**Crystals that contain oxygen: calculated density of states near the Fermi level and Fermi velocity**

For 13 crystals that contain oxygen we collect here the density of states near the Fermi level and Fermi velocity, obtained from calculations with r2SCAN in VASP 6.6.1. Before these calculations, all structures were relaxed with LDA.

| crystal | structure | DOS within 0.2 eV of the Fermi level (states/eV per atom) | mean Fermi velocity (×10⁵ m/s) |
|---|---|---|---|
| VO | rock salt | 1.058 | 4.6 |
| Fe2CO | R-3m | 0.846 | 1.8 |
| CuO | P4_2/mmc | 0.546 | 3.0 |
| EuSiCO | P3m1 | 0.832 | 1.8 |
| NbO2 | fluorite | 1.075 | 2.0 |
| SrSiCO | P3m1 | 0.906 | 1.5 |
| V2CO | R-3m | 0.475 | 4.3 |
| LiInTeO | Pmm2 | 0.198 | 4.6 |
| FeO | rock salt | 0.543 | 3.6 |
| WClO2 | P4/mmm | 0.321 | 6.5 |
| BaSiCO | P3m1 | 0.771 | 2.4 |
| WO2F | P4/mmm | 0.315 | 6.4 |
| CoO | rock salt | 1.660 | 1.0 |

As a rule, crystals with a higher density of states near the Fermi level tend to have a lower Fermi velocity, though the tendency is not strict. One exception is VO: its density of states near the Fermi level of 1.058 states/eV per atom is higher than that of BaSiCO (0.771 states/eV per atom), but its Fermi velocity, 4.6 ×10⁵ m/s, is higher than the 2.4 ×10⁵ m/s of BaSiCO. Of the crystals in the table, CoO has the highest density of states near the Fermi level, at 1.660 states/eV per atom, and LiInTeO the lowest, at 0.198 states/eV per atom.